Using VASP, the gap between filled and empty levels, maximum shift of a host atom and outward shift of the neighbours of 10 point defects in crystals that contain aluminium were calculated with r2SCAN. The results are tabulated below.

```
crystal     crystal structure                                                defect  gap between filled and empty levels (eV)  max. shift of a host atom (Å)  mean outward shift of neighbours (Å)
Al2SbAs                   R3m  Al vacancy (next to 3 As and 1 Sb), cell of 27 atoms                                     0.000                            0.4                                −0.107
Al3AsPN                  Imm2                    Al-on-P antisite, cell of 30 atoms                                     0.305                            0.3                                 0.165
AlIn2As3                 P3m1                          Al vacancy, cell of 23 atoms                                     0.000                            0.4                                −0.108
AlGa4As5                  R3m     Al-on-Ga antisite (site 3 of 4), cell of 40 atoms                                     1.172                            0.0                                −0.002
AlIn2N3                    Cm             N vacancy (site 2 of 6), cell of 35 atoms                                     0.000                            0.3                                 0.044
AlGaIn2As4                R3m    In-on-As antisite (next to 4 In), cell of 32 atoms                                     0.000                            0.2                                 0.114
Al2AsP                  P-4m2                          As vacancy, cell of 31 atoms                                     0.223                            0.3                                −0.243
Al3Ga2Sb5                 R3m            Sb vacancy (site 2 of 5), cell of 29 atoms                                     0.000                            0.8                                −0.311
AlBN2                     R3m                    B-on-Al antisite, cell of 52 atoms                                     3.817                            0.2                                −0.191
Al4InAs2P3                R3m     As-on-P antisite (next to 4 Al), cell of 40 atoms                                     1.553                            0.1                                 0.053
```

Crystals with a larger gap between filled and empty levels mostly have a smaller maximum shift of a host atom. Not all crystals follow this pattern. For the Al-on-P antisite in Al3AsPN, the gap between filled and empty levels is 0.305 eV and thus larger than the 0.000 eV of the In-on-As antisite in AlGaIn2As4, while the maximum shift of a host atom of the Al-on-P antisite in Al3AsPN (0.3 Å) is larger than that of the In-on-As antisite in AlGaIn2As4 (0.2 Å).